# Tellurium-doped crystals that contain arsenic: change in volume per atom and distance to the site's neighbours

This brief covers 8 tellurium-doped crystals that contain arsenic. The change in volume per atom and distance to the site's neighbours in the table come from my MACE-MPA-0 calculations in MACE.

```
crystal     crystal structure                                                                defect  change in volume (%)  mean distance to neighbours (Å)
AlIn2SbAs2               P3m1  Te-doped, −1.6% biaxial strain in the (0001) plane, cell of 24 atoms                 0.404                           2.8763
In2SbAs                   R3m                                            Te-doped, cell of 28 atoms                 0.587                           2.9265
Na4AsBr                I4/mmm                                            Te-doped, cell of 24 atoms                 0.894                           3.0921
Al4SbAs3                  R3m                                            Te-doped, cell of 32 atoms                 1.188                           2.7044
AlGaAsP            I2_12_12_1                                            Te-doped, cell of 32 atoms                 1.269                           2.6921
GaAlAs2                    Cm                                            Te-doped, cell of 24 atoms                 1.366                           2.6905
In4AsP3                 I-42m                                            Te-doped, cell of 32 atoms                 1.736                           2.8713
Al2In2AsN3                 Pm                                            Te-doped, cell of 32 atoms                 2.112                           2.6658
```

Where the distance to the site's neighbours is larger, the change in volume per atom is usually smaller. I note an exception in Te-doped Na4AsBr and Te-doped AlIn2SbAs2. The distance to the site's neighbours is 3.0921 Å for Te-doped Na4AsBr and 2.8763 Å for Te-doped AlIn2SbAs2, and the change in volume per atom is 0.894 % and 0.404 %, so the change in volume per atom of Te-doped Na4AsBr is larger. For Te-doped AlIn2SbAs2 and Te-doped In4AsP3, a near match in distance to the site's neighbours (2.8763 Å, 2.8713 Å) comes with a clear gap in change in volume per atom (0.404 %, 1.736 %). Of all entries, Te-doped Na4AsBr shows the largest distance to the site's neighbours, 3.0921 Å. At the other end is Te-doped Al2In2AsN3, with 2.6658 Å.